Shear modulus, band gap and bulk modulus of crystals that contain beryllium

The shear modulus, band gap and bulk modulus shown below for 8 crystals that contain beryllium were calculated with r2SCAN, with every run done in VASP.

| crystal | shear modulus (GPa) | band gap (eV) | bulk modulus (GPa) |
|---|---|---|---|
| BeSe (rock salt) | 69 | 0.30 | 91.96 |
| Be2SiGeAs4 (I-4) | 61 | 0.87 | 80.63 |
| Be6BiAsP2 (Fmm2) | 60 | 0.00 | 82.52 |
| BeSe (zinc blende) | 56 | 3.13 | 80.23 |
| Be2TeSe (I-42d) | 49 | 2.62 | 68.85 |
| BeSnAs2 (I-42d) | 46 | 0.98 | 68.21 |
| BeSe (NiAs type) | 20 | 0.75 | 93.32 |
| BeTeO4 (I-4) | 18 | 3.49 | 23.71 |

Where the bulk modulus is higher, the band gap is usually smaller. The trend has exceptions. BeSe (zinc blende) has a higher bulk modulus than BeSnAs2 (80.23 GPa against 68.21 GPa), yet its band gap, 3.13 eV, is larger than that of BeSnAs2, 0.98 eV.

The tendency fails for BeSe (NiAs type) and Be6BiAsP2 as well. Although BeSe (NiAs type) is the one with the higher bulk modulus, at 93.32 GPa versus 82.52 GPa, its band gap of 0.75 eV is larger than the 0.00 eV of Be6BiAsP2. For the other crystals the mean band gap is 2.06 eV, whereas the 3 crystals that contain arsenic average 0.62 eV. With almost equal bulk modulus, 80.63 GPa for Be2SiGeAs4 and 80.23 GPa for BeSe (zinc blende), the two crystals still differ clearly in band gap: 0.87 eV and 3.13 eV. At the two ends of the band gap range stand BeTeO4, at the top with 3.49 eV, and Be6BiAsP2, at the bottom with 0.00 eV.